Crystals of space group I-4: band gap, effective hole mass and volume per atom

Listed below are 14 crystals of space group I-4 together with their band gap, effective hole mass and volume per atom. These values were obtained from calculations with PBE performed in GPAW.

| crystal | band gap (eV) | hole mass (mₑ) | volume per atom (Å³) |
|---|---|---|---|
| Li2HgI4 | 2.10 | 0.794 | 38.748 |
| AlTlCdTe4 | 0.46 | 0.185 | 35.365 |
| AlInCdTe4 | 1.27 | 0.270 | 34.946 |
| Al5Sb4As | 1.30 | 0.178 | 28.636 |
| CaGa2Se4 | 2.22 | 1.087 | 27.880 |
| Li2ZnSnSe4 | 1.50 | 0.431 | 25.524 |
| LiAlSn2P4 | 1.12 | 0.288 | 23.477 |
| Zn2SiGeAs4 | 0.40 | 0.077 | 22.851 |
| AlGaCu2Se4 | 0.38 | 0.179 | 22.582 |
| Be2SiGeAs4 | 0.59 | 0.190 | 19.885 |
| Sr2WMoO8 | 3.85 | 2.708 | 15.216 |
| VBi2AsO8 | 2.36 | 1.189 | 13.121 |
| Zr2HfSiO8 | 4.11 | 2.180 | 10.875 |
| ZrHfTiGeO8 | 3.16 | 2.157 | 10.803 |

In most cases, a larger band gap was accompanied by a larger effective hole mass. This did not hold for Al5Sb4As and Be2SiGeAs4. The band gap of Al5Sb4As, 1.30 eV, exceeded that of Be2SiGeAs4, 0.59 eV, but the effective hole mass of Al5Sb4As was smaller, at 0.178 mₑ against 0.190 mₑ. Band gaps from PBE tend to be smaller than those found by measurement.